Below are 10 crystals that contain phosphorus with their Young's modulus and minimum optical phonon frequency. All values are calculated, with MACE-MPA-0 in MACE.

| crystal | structure | Young's modulus (GPa) | min. optical phonon at Γ (cm⁻¹) |
|---|---|---|---|
| Ba3PN | Pm-3m | 51.7 | -60.06 |
| Y4P2Se3 | P-6m2 | 42.6 | -28.90 |
| Ga2In2SbP3 | Amm2 | 72.4 | 45.83 |
| Ga5Sb4P | Imm2 | 70.7 | 47.45 |
| FeMoBiP | P3m1 | 116.1 | 76.86 |
| CaNiCuP2 | I-4m2 | 126.6 | 81.92 |
| MnCuP | P-62m | 101.8 | 82.71 |
| Ca3PN | Pm-3m | 116.9 | 106.03 |
| AlGaPN | R3m | 110.7 | 109.75 |
| MnMoAsP | P3m1 | 248.7 | 173.95 |

No crystal here has a minimum optical phonon frequency above that of MnMoAsP (173.95 cm⁻¹) or below that of Ba3PN (-60.06 cm⁻¹). The minimum optical phonon frequency tends to grow with the Young's modulus, with some exceptions. The tendency does not hold for CaNiCuP2 and AlGaPN. The Young's modulus of CaNiCuP2 is higher (126.6 GPa against 110.7 GPa), but its minimum optical phonon frequency (81.92 cm⁻¹) is lower than that of AlGaPN (109.75 cm⁻¹). FeMoBiP and MnCuP also go against the tendency: FeMoBiP has the higher Young's modulus (116.1 GPa against 101.8 GPa), yet its minimum optical phonon frequency is lower than that of MnCuP (76.86 cm⁻¹ against 82.71 cm⁻¹).

Where the table gives a phonon frequency below zero, the frequency is in fact imaginary. I take this to mean that the structure is not stable in this form.